This page collects the calculated Poisson's ratio and mean nearest-neighbour distance of 14 crystals of three elements, obtained with PET-OMAD-S in UPET 0.3.1.

```
crystal,structure,Poisson's ratio,mean nearest-neighbour distance (Å)
TiAlPt2,P4mm,0.3839,2.57
InCuO2,R-3m,0.3851,1.91
VMo4Si10,I4/mmm,0.1862,2.56
InSbTe2,R-3m,0.2798,3.11
VWN,P4/nmm,0.3060,2.10
Sc2SbAs,P4/mmm,0.2646,2.81
Ca4P2O,I4/mmm,0.2106,2.50
K2NiCl4,P4/mmm,0.2659,2.46
Y3Cu2Au,P-3m1,0.3174,2.95
Mg5Se2S3,I-4m2,0.3679,2.49
LiInO2,I4_1/amd,0.2603,2.17
Ta4AsP3,C2,0.2752,2.52
HfTiB4,Pmmm,0.1399,1.98
Al3GaO6,R3,0.2579,1.87
```

The largest mean nearest-neighbour distance belongs to InSbTe2 at 3.11 Å, the smallest mean nearest-neighbour distance to Al3GaO6 at 1.87 Å. The mean nearest-neighbour distance says little about the Poisson's ratio in this set of crystals. The mean nearest-neighbour distance of K2NiCl4 and of Mg5Se2S3 is almost equal, 2.46 Å and 2.49 Å, yet the Poisson's ratio differs clearly, 0.2659 against 0.3679.